**Crystals that contain germanium: calculated elastic constant C11, elastic constant C12, Poisson's ratio and minimum direct gap**

Listed below are the calculated elastic constant C11, elastic constant C12, Poisson's ratio and minimum direct gap of 6 crystals that contain germanium. All values come from HISS calculations carried out in the unnamed code.

| crystal | C11 (GPa) | C12 (GPa) | Poisson's ratio | minimum direct gap (eV) |
|---|---|---|---|---|
| Ti2SiGeO8 (I-4m2) | 408.00 | 178 | 0.35 | 5.3 |
| TiMnIrGe (F-43m) | 431.74 | 163 | 0.25 | 2.7 |
| HfMnIrGe (F-43m) | 377.16 | 154 | 0.27 | 1.5 |
| ZrMnIrGe (F-43m) | 363.08 | 149 | 0.27 | 2.2 |
| SiGeSn2O8 (I-4m2) | 427.17 | 110 | 0.33 | 5.2 |
| Ca6SiGeO2 (P4/mmm) | 143.57 | 27 | 0.16 | 0.7 |

The highest Poisson's ratio in the table belongs to Ti2SiGeO8, at 0.35, and the lowest to Ca6SiGeO2, at 0.16. The Poisson's ratio broadly follows the minimum direct gap: where the minimum direct gap is larger, the Poisson's ratio is mostly higher too. An exception is found in TiMnIrGe and HfMnIrGe: although the minimum direct gap of TiMnIrGe is larger (2.7 eV against 1.5 eV), its Poisson's ratio is lower than that of HfMnIrGe (0.25 against 0.27).